# Formation energy and maximum atomic spin moment across a set of crystals of three elements

Using VASP with PBE, the formation energy and maximum atomic spin moment were calculated for 13 crystals of three elements, and the results are gathered in the table.

```
crystal,structure,formation energy (eV/atom),max. spin moment of an atom (μB)
TiFe2O4,spinel,-1.85,3.6
MnCo6O8,Fm-3m,-0.81,2.7
Nb5Mn4P4,I4/m,-0.80,0.0
SrMn2P4,Fddd,-0.59,0.2
HfNiB4,Pbam,-0.55,0.0
CaNi3Si7,R-3c,-0.34,0.0
Mn5Pd3Pt2,P2/m,-0.26,3.9
TaVNi,Amm2,-0.22,0.0
Ni3BAs,Cmcm,-0.11,0.0
LuCr6Ga6,P6/mmm,-0.10,0.0
V2AgPd2,Cmcm,0.04,1.3
MnFeCo,I4mm,0.05,1.8
Rb2VAs,P2_12_12_1,0.12,2.6
```

Of all entries, Rb2VAs shows the highest formation energy, 0.12 eV/atom, and TiFe2O4 the lowest, -1.85 eV/atom. Within this table, the formation energy and the maximum atomic spin moment show no clear relation to each other. Splitting the table helps here: the 3 crystals that contain vanadium average -0.02 eV/atom in formation energy, the remaining ones -0.54 eV/atom. A close match in formation energy does not guarantee a similar maximum atomic spin moment. For MnCo6O8 and Nb5Mn4P4, the formation energy is -0.81 eV/atom and -0.80 eV/atom, while the maximum atomic spin moment is 2.7 μB and 0.0 μB.